The table below lists the formation energy, volume per atom and density of 14 crystals that contain copper, all calculated with PBE in GPAW 26.7.0.

```
crystal	formation energy (eV/atom)	volume per atom (Å³)	density (g/cm³)
GaCd2CuTe4 (Cm)	-0.338	32.0	5.6
CuAu3Sn4 (P-3m1)	-0.160	22.6	10.4
In3NiCu (P3m1)	-0.080	18.9	8.2
Fe2CuAuBi2 (P-4m2)	0.312	18.8	11.6
CaCuSi (P-62m)	-0.264	18.7	3.9
BaSrCuO3 (Imm2)	-1.960	16.4	5.7
CoCuSeO (R3m)	-0.333	14.6	6.2
Ni3Cu2AgSn2 (Pmm2)	-0.028	14.5	9.3
ScAl6Cu6 (Immm)	-0.342	14.4	5.2
Cu3AgPt (Cm)	-0.013	14.0	11.7
Ca2CuSbO4 (P4/mmm)	-1.652	14.0	4.9
CoCu2Ag (C2/m)	0.251	13.3	9.2
Zn2CuO3 (P3m1)	-1.041	12.1	5.5
NiCu (WC type)	0.033	11.4	8.9
```

Crystals with a higher formation energy tend to have a higher density as well, although the trend is not strict. CaCuSi and BaSrCuO3 are an example that does not fit. Although the formation energy of CaCuSi is higher (-0.264 eV/atom, versus -1.960 eV/atom for BaSrCuO3), its density is lower (3.9 g/cm³, versus 5.7 g/cm³).

The 4 crystals that contain oxygen have a mean formation energy of -1.246 eV/atom, while the rest average -0.063 eV/atom. At one end of the range is Fe2CuAuBi2, whose formation energy is highest in the table at 0.312 eV/atom, and at the other end is BaSrCuO3, whose formation energy is lowest, at -1.960 eV/atom.